**Computed density of states near the Fermi level and net spin moment per atom of selected crystals that contain selenium**

Using r2SCAN+rVV10 as implemented in the unnamed plane-wave code, the density of states near the Fermi level and net spin moment per atom of 10 crystals that contain selenium were calculated. The results are shown below. Before these calculations, the structures were relaxed with PBE+D3(BJ).

```
crystal           DOS within 0.2 eV of the Fermi level (states/eV per atom)  net moment per atom (μB)
VGaSe2S2 (P-6m2)                                                      0.484                     0.273
VInSe2S2 (P3m1)                                                       0.411                     0.152
VCoSe2S2 (P-6m2)                                                      0.379                     0.158
VBiSe2S2 (P3m1)                                                       0.377                     0.164
VMnSe2S2 (P-6m2)                                                      0.324                     0.572
VFeSe2S2 (P-6m2)                                                      0.323                     0.437
ScVSe2S2 (P3m1)                                                       0.267                     0.145
VAsSe2S2 (P3m1)                                                       0.251                     0.161
VPSe2S2 (P3m1)                                                        0.220                     0.163
VMoSeS3 (P3m1)                                                        0.095                     0.156
```

No clear connection between the net spin moment per atom and the density of states near the Fermi level can be seen among these crystals. With net spin moments per atom of 0.158 μB and 0.156 μB, VCoSe2S2 and VMoSeS3 are almost alike in this respect, yet their densities of states near the Fermi level of 0.379 states/eV per atom and 0.095 states/eV per atom are clearly apart. The net spin moment per atom is largest for VMnSe2S2 and smallest for ScVSe2S2, with values of 0.572 μB and 0.145 μB.